Distance to the site's neighbours, change in volume per atom and maximum gap near the Fermi level for arsenic-doped crystals

Below are the distance to the site's neighbours, change in volume per atom and maximum gap near the Fermi level of 14 arsenic-doped crystals. All values were calculated at the GFN1-xTB level with tblite.

| crystal | crystal structure | defect | mean distance to neighbours (Å) | change in volume (%) | max. gap near the Fermi level (eV) |
|---|---|---|---|---|---|
| W3MoSe4S4 | Cm | As-doped, cell of 24 atoms | 2.54 | -3.1 | 0.5 |
| WMoS4 | P-6m2 | As-doped, cell of 24 atoms | 2.54 | -2.6 | 0.4 |
| W3MoS8 | Pmm2 | As-doped, cell of 24 atoms | 2.54 | -2.1 | 1.0 |
| Si2Ge | P-3m1 | As-doped, cell of 24 atoms | 2.51 | -0.9 | 0.5 |
| WMoSe2S2 | Pm | As-doped, cell of 24 atoms | 2.58 | -2.6 | 0.8 |
| MoS2 | P6_3/mmc | As-doped, +1.5% biaxial strain in the (0001) plane, cell of 24 atoms | 2.62 | -0.8 | 0.9 |
| C | diamond | As-doped, cell of 54 atoms | 1.78 | 4.4 | 5.9 |
| MoSe2 | P6_3/mmc | As-doped, cell of 24 atoms | 2.62 | -3.8 | 0.5 |
| SiGe | P3m1 | As-doped, cell of 54 atoms | 2.53 | -0.4 | 0.4 |
| BP | I-4m2 | As-doped, +1.6% biaxial strain in the (001) plane, cell of 32 atoms | 2.04 | 0.3 | 1.9 |
| Si4SnC5 | R3m | As-doped, cell of 30 atoms | 2.27 | 4.1 | 1.6 |
| SiC | wurtzite | As-doped, +1.5% biaxial strain in the (0001) plane, cell of 36 atoms | 2.27 | 1.8 | 2.0 |
| MoSeS | P-6m2 | As-doped, +2% biaxial strain in the (0001) plane, cell of 24 atoms | 2.65 | -1.1 | 0.7 |
| SiC5 | P3m1 | As-doped, +0.75% biaxial strain in the (0001) plane, cell of 54 atoms | 1.92 | 1.8 | 1.1 |

The largest distance to the site's neighbours in the table belongs to As-doped MoSeS (2.65 Å), and the smallest to As-doped C (1.78 Å). On the whole, the change in volume per atom runs against the distance to the site's neighbours: where the distance to the site's neighbours is larger, the change in volume per atom is usually smaller. An exception is As-doped MoSeS: its distance to the site's neighbours (2.65 Å) is larger than that of As-doped W3MoSe4S4 (2.54 Å), yet its change in volume per atom (-1.1 %) is larger than that of As-doped W3MoSe4S4 (-3.1 %). A mean distance to the site's neighbours of 2.06 Å is found for the 4 crystals that contain carbon, compared with 2.52 Å for the remainder.